For 13 crystals that contain silver, the volume per atom and density were calculated with LDA using VASP. The results are tabulated below. The mean atomic mass in the table was not calculated in these runs. It follows from the formula.

<table>
<tr><th>crystal</th><th>volume per atom (Å³)</th><th>mean atomic mass (u)</th><th>density (g/cm³)</th></tr>
<tr><td>Cs2InAgCl6 (Fm-3m)</td><td>26.6</td><td>70.12</td><td>4.39</td></tr>
<tr><td>LaAgS2 (R-3m)</td><td>21.2</td><td>77.72</td><td>6.09</td></tr>
<tr><td>SrAgO3 (cubic perovskite)</td><td>12.6</td><td>48.70</td><td>6.43</td></tr>
<tr><td>Ag2O (Pn-3m)</td><td>16.6</td><td>77.25</td><td>7.71</td></tr>
<tr><td>Ag2Br (P6/mmm)</td><td>19.7</td><td>98.55</td><td>8.29</td></tr>
<tr><td>AgAs (Pmma)</td><td>17.4</td><td>91.40</td><td>8.71</td></tr>
<tr><td>Zn3Ag (P-6m2)</td><td>14.2</td><td>76.00</td><td>8.92</td></tr>
<tr><td>ScAg3 (Fm-3m)</td><td>17.0</td><td>92.14</td><td>8.98</td></tr>
<tr><td>CdAg (R-3m)</td><td>17.6</td><td>110.14</td><td>10.39</td></tr>
<tr><td>TiAgHg2 (P4/mmm)</td><td>18.1</td><td>139.23</td><td>12.79</td></tr>
<tr><td>AgAu (Fd-3m)</td><td>16.4</td><td>152.42</td><td>15.41</td></tr>
<tr><td>AgAu (P4/mmm)</td><td>16.3</td><td>152.42</td><td>15.53</td></tr>
<tr><td>AgPt3 (Cu3Au type)</td><td>15.0</td><td>173.28</td><td>19.14</td></tr>
</table>

The density ranged from 4.39 g/cm³ for Cs2InAgCl6 up to 19.14 g/cm³ for AgPt3. The table showed a tendency for the mean atomic mass to be higher in crystals whose density was higher. Zn3Ag and LaAgS2 were one exception. Although Zn3Ag had the higher density (8.92 g/cm³, against 6.09 g/cm³ for LaAgS2), its mean atomic mass of 76.00 u was lower than the 77.72 u of LaAgS2. Why LaAgS2 was less dense than Zn3Ag despite heavier atoms: each atom took up more room (21.2 Å³ against 14.2 Å³). With density equal to mean atomic mass over volume per atom, this was the full explanation.